Crystals that contain oxygen: mean nearest-neighbour distance and band gap

Below you find the mean nearest-neighbour distance and band gap of 8 crystals that contain oxygen. None of these values were measured. They were calculated with PW91 in SIESTA. The mean atomic mass was not computed by the program. It is simply worked out from the formula.

```
crystal,mean nearest-neighbour distance (Å),band gap (eV),mean atomic mass (u)
InCuO2 (R-3m),1.95,0.159,52.6
Au2O3 (Fdd2),2.02,0.681,88.4
BaAl2SnO6 (P4/mmm),2.04,0.000,40.6
SrAl2PbO6 (P4/mmm),2.07,0.000,44.5
HfO2 (Pca2_1),2.07,4.268,70.2
Sr2NbRuO6 (P4/mmm),2.14,0.000,46.5
BaSrHf2O6 (Imm2),2.21,3.788,67.8
Ba2ZrPbO6 (P4/mmm),2.30,0.000,66.9
```

The mean atomic mass and the band gap tend to move together. Where the mean atomic mass is higher, the band gap is usually larger too. A few crystals may not follow this. Here is one exception. The mean atomic mass of Au2O3 is 88.4 u, and that of HfO2 is 70.2 u. So Au2O3 has the higher mean atomic mass. But the band gap of Au2O3 is smaller: 0.681 eV, compared with 4.268 eV for HfO2. A similar mean atomic mass does not mean a similar band gap. BaSrHf2O6 has 67.8 u and Ba2ZrPbO6 has 66.9 u. Yet their band gap values are 3.788 eV and 0.000 eV.